Refractive index at 589 nm with excitons and exciton binding energy of crystals that contain nitrogen

The refractive index at 589 nm with excitons and exciton binding energy of 14 crystals that contain nitrogen were calculated with HSE06+BSE, using VASP, and are collected in the table. Structural relaxation preceded the calculations and was carried out with r2SCAN.

| crystal | refractive index at 589 nm, with excitons | binding energy of the lowest direct exciton (eV) |
|---|---|---|
| ZrZnN2 (P3m1) | 2.985 | 0.25 |
| AlBN2 (Pmn2_1) | 2.199 | 0.34 |
| AlBN2 (Pmc2_1) | 2.213 | 0.39 |
| Hf3N2O3 (Cmcm) | 2.298 | 0.47 |
| P3N5 (Imm2) | 2.279 | 0.51 |
| CaSiN2 (I-42d) | 2.260 | 0.52 |
| Si5SnN8 (Pm) | 2.137 | 0.53 |
| CaCN2 (P6_3/mmc) | 1.936 | 0.57 |
| NaPN2 (I-42d) | 2.006 | 0.69 |
| AgCSN (R3m) | 2.066 | 0.71 |
| Mg2PN3 (Cmc2_1) | 2.068 | 0.74 |
| SiBPN4 (R3) | 2.025 | 0.85 |
| MgCN2 (P6_3/mmc) | 1.893 | 1.20 |
| CuBC4N4 (P-43m) | 1.964 | 1.56 |

In most cases, the exciton binding energy is smaller where the refractive index at 589 nm with excitons is higher. The tendency does not hold for P3N5 relative to AlBN2 (Pmn2_1): with 2.279 against 2.199, P3N5 has the higher refractive index at 589 nm with excitons, but its exciton binding energy of 0.51 eV is larger than that of AlBN2 (Pmn2_1), 0.34 eV.